Calculated density of states near the Fermi level, degree of spin polarisation near the Fermi level, net spin moment per atom and Fermi velocity for crystals of space group P3m1

For 9 crystals of space group P3m1 we calculated the density of states near the Fermi level, degree of spin polarisation near the Fermi level, net spin moment per atom and Fermi velocity with LDA in GPAW, and the results are gathered in the table below. The geometries were taken from an earlier relaxation with PBEsol.

```
crystal,DOS within 0.2 eV of the Fermi level (states/eV per atom),degree of spin polarisation (%),net moment per atom (μB),mean Fermi velocity (×10⁵ m/s)
NiAg,1.18,65.8,0.24,2.39
CoNiCu2,0.91,60.6,0.51,3.18
AlCo,0.89,38.1,0.52,2.44
CoNiPd2,1.25,67.5,0.77,2.79
CoNiPt2,1.18,64.1,0.77,3.16
Co2NiPt,0.89,57.9,1.07,3.52
Fe2NiPd,1.03,56.8,1.54,2.79
Fe2PdPt,1.09,62.9,1.54,2.86
Fe2NiPt,1.07,60.0,1.55,2.72
```

The density of states near the Fermi level and the degree of spin polarisation near the Fermi level broadly move together here, with a higher density of states near the Fermi level typically paired with a higher degree of spin polarisation near the Fermi level. Fe2NiPd and CoNiCu2 break the pattern: Fe2NiPd has the higher density of states near the Fermi level of the two (1.03 states/eV per atom versus 0.91 states/eV per atom), and still its degree of spin polarisation near the Fermi level (56.8 %) is lower than that of CoNiCu2 (60.6 %).